# Films that contain magnesium: surface energy and band gap

The following table contains calculated values of the surface energy and band gap for 12 films that contain magnesium. The calculations were carried out in VASP 6.6.1 with LDA.

```
crystal,crystal structure,film,surface energy (J/m²),band gap (eV)
MgAg(10-10),R-3m,5.2 Å,0.93,0.000
LiMg2Ga(110),Heusler,9.2 Å,0.74,0.000
MgAg2(001),Immm,4.4 Å,1.42,0.000
MgB2(11-20),P6/mmm,10.6 Å,2.79,0.000
MgSnTeS(11-20),R3m,10.1 Å,0.55,0.544
MgHgS2(11-20),R3m,6.1 Å,0.55,1.750
MgGaInO4(11-20),R3m,6.6 Å,1.40,1.863
MgSe(001),rock salt,10.9 Å,0.46,1.947
MgZn2S3(010),Cm,5.7 Å,0.71,2.515
MgO(110),zinc blende,6.4 Å,1.59,2.915
MgSnO3(0001),R-3,13.9 Å,1.17,3.064
MgF2(001),rutile,7.5 Å,1.29,5.987
```

The values of the band gap and of the surface energy show no evident relation to each other in this table. Taken together, the 3 crystals that contain sulfur give a mean surface energy of 0.60 J/m², the remaining ones a mean of 1.31 J/m². MgB2(11-20) is found to have the highest surface energy in the table (2.79 J/m²), while MgSe(001) has the lowest (0.46 J/m²).